# Table of films that contain cerium with density of states near the Fermi level, surface energy and mean nearest-neighbour distance

The following table holds calculated density of states near the Fermi level, surface energy and mean nearest-neighbour distance for 8 films that contain cerium. VASP 6.6.1 was used with PBEsol for all of them.

| crystal | crystal structure | film | DOS within 0.2 eV of the Fermi level (states/eV per atom) | surface energy (J/m²) | mean nearest-neighbour distance (Å) |
|---|---|---|---|---|---|
| CeNi2Ge2(100) | I4/mmm | 8.2 Å | 1.6 | 1.594 | 2.43 |
| CeRh2P2(100) | P4/nmm | 6.2 Å | 1.4 | 1.519 | 2.44 |
| CeTiS2(11-20) | R-3m | 5.6 Å | 2.2 | 1.089 | 2.47 |
| Ce2NiSi3(11-20) | P-6m2 | 6.0 Å | 1.7 | 1.603 | 2.50 |
| CePt2Si2(100) | P4/nmm | 4.2 Å | 1.7 | 1.603 | 2.50 |
| CeIr2Si2(100) | I4/mmm | 6.1 Å | 1.7 | 2.230 | 2.50 |
| CeTe(001) | rock salt | 6.2 Å | 3.9 | 0.480 | 3.13 |
| LaCeMg2(110) | Heusler | 5.4 Å | 3.0 | 0.833 | 3.17 |

The density of states near the Fermi level ranges from 1.4 states/eV per atom for CeRh2P2(100) to 3.9 states/eV per atom for CeTe(001). As a rule, a larger mean nearest-neighbour distance goes with a higher density of states near the Fermi level in this table. An exception is Ce2NiSi3(11-20). Its mean nearest-neighbour distance of 2.50 Å is larger than the 2.47 Å of CeTiS2(11-20). Its density of states near the Fermi level of 1.7 states/eV per atom is lower than the 2.2 states/eV per atom of CeTiS2(11-20).